## Calculated maximum atomic spin moments for crystals of four elements

For 16 crystals of four elements, maximum atomic spin moments were calculated with PBE+U, using SIESTA 5.4.2. The table gives the results. Before these calculations, all structures had been relaxed with PBEsol. Mean atomic mass is a property of the formula, not a result of these runs.

| crystal | structure | max. spin moment of an atom (μB) | mean atomic mass (u) |
|---|---|---|---|
| ZrTiMn2O6 | R3 | 4.5 | 34.50 |
| LiFeS2O8 | C2/m | 4.2 | 21.24 |
| Ta2FeBiO8 | Cm | 4.2 | 62.89 |
| Mn2MoSiO7 | Cm | 4.5 | 31.45 |
| GaFeSb2O6 | R3 | 4.1 | 46.51 |
| La2ScFeO6 | R-3 | 4.1 | 47.46 |
| KLaCrO3 | Imm2 | 3.4 | 46.33 |
| ZrCuWO6 | P4_2nm | 0.7 | 48.29 |
| Sr2MnGeO6 | P-3m1 | 2.9 | 39.88 |
| BaHfFe2O6 | R3 | 4.0 | 52.35 |
| LiFeP2O7 | P2_1 | 4.2 | 21.52 |
| KLiMn3O6 | C2 | 3.8 | 27.90 |
| Li2VAlO4 | Pmmn | 1.9 | 19.48 |
| LiMnRhO4 | Imma | 3.0 | 32.68 |
| GaFeP2O6 | R3m | 4.2 | 28.35 |
| TiFe2PbO6 | R3 | 4.1 | 46.28 |

Compare La2ScFeO6 (mean atomic mass 47.46 u, maximum atomic spin moment 4.1 μB) with ZrCuWO6 (mean atomic mass 48.29 u, maximum atomic spin moment 0.7 μB). Close in the first, clearly apart in the second. No clear link between mean atomic mass and maximum atomic spin moment appears here. Split the table into the 8 crystals that contain iron and the rest. The mean maximum atomic spin moment is 4.1 μB in the first group and 3.1 μB in the second.

These results say nothing about whether each crystal can be made. A few exist only on paper.